## Calculated transverse speed of sound, Poisson's ratio and Young's modulus of crystals of two elements

The following table holds the transverse speed of sound, Poisson's ratio and Young's modulus of 17 crystals of two elements. The values come from calculations in SevenNet with SevenNet-l3i5. The calculations do not determine the mean atomic mass, which the formula gives.

| crystal | structure | transverse speed of sound (km/s) | Poisson's ratio | Young's modulus (GPa) | mean atomic mass (u) |
|---|---|---|---|---|---|
| MgO | rock salt | 5.350 | 0.2032 | 239 | 20.15 |
| TiO2 | P6_222 | 1.958 | 0.4408 | 24 | 26.62 |
| Si11Ge3 | R3m | 3.836 | 0.2841 | 112 | 37.63 |
| NiSi2 | fluorite | 1.901 | 0.4466 | 50 | 38.29 |
| ZrO2 | Pca2_1 | 3.939 | 0.2984 | 233 | 41.07 |
| Co5B2 | C2/c | 3.147 | 0.3505 | 218 | 45.18 |
| FeCo3 | Cu3Au type | 2.934 | 0.3434 | 200 | 58.16 |
| GaNi3 | Cu3Au type | 2.751 | 0.3392 | 181 | 61.45 |
| VZn3 | Cu3Au type | 2.459 | 0.3489 | 119 | 61.77 |
| BaAl2 | cubic Laves | 2.099 | 0.3276 | 47 | 63.76 |
| CoAs | NiAs type | 2.675 | 0.3424 | 155 | 66.93 |
| Ca3Ag2 | P4/mbm | 1.806 | 0.3324 | 33 | 67.19 |
| PtP2 | C2/c | 2.165 | 0.3231 | 101 | 85.68 |
| Nb5Se4 | I4/m | 2.009 | 0.3523 | 82 | 86.71 |
| LaSe | rock salt | 2.117 | 0.3316 | 76 | 108.94 |
| NiIr | P4/mmm | 2.480 | 0.3283 | 268 | 125.46 |
| CuAu3 | Cu3Au type | 1.194 | 0.4190 | 66 | 163.61 |

The Young's modulus and the transverse speed of sound tend to rise together: where the Young's modulus is higher, the transverse speed of sound is mostly higher as well. Compared with Si11Ge3, NiIr has a higher Young's modulus (268 GPa against 112 GPa) but a transverse speed of sound that is lower (2.480 km/s against 3.836 km/s). This pair runs against the tendency. For the 3 crystals that contain oxygen, the mean transverse speed of sound is 3.749 km/s. The remaining entries average 2.398 km/s.